For 11 crystals of space group P3m1 that contain nitrogen, the band gaps shown below come from calculations with PBE0@PBE, run in GPAW 26.7.0. Structural relaxation was done beforehand, with PBEsol. Of all the numbers in the table, only the mean atomic mass is fixed by the formula instead of calculated.

| crystal | mean atomic mass (u) | band gap (eV) |
|---|---|---|
| AlBN2 | 16.5 | 6.2 |
| YAl3N4 | 28.2 | 4.1 |
| AlGa5N6 | 38.3 | 4.1 |
| YAlInN3 | 45.5 | 3.5 |
| AlInB2N4 | 27.4 | 2.8 |
| Y2GaN3 | 48.3 | 2.6 |
| AlGa3In2N6 | 45.8 | 2.5 |
| Lu2AsN | 109.7 | 2.2 |
| Al5In3N8 | 37.0 | 2.1 |
| AlIn3N4 | 53.4 | 1.8 |
| AlIn4BN6 | 48.4 | 1.7 |

Looking at band gap alone, AlBN2 leads with 6.2 eV, and AlIn4BN6 trails with 1.7 eV. Where the band gap is larger, the mean atomic mass is mostly lower. The tendency has exceptions, among them Y2GaN3 and Al5In3N8. Although the band gap of Y2GaN3 is larger, at 2.6 eV against 2.1 eV, its mean atomic mass is higher: 48.3 u against 37.0 u. On average, the band gap comes to 2.4 eV for the 6 crystals that contain indium, and to 3.8 eV for the rest.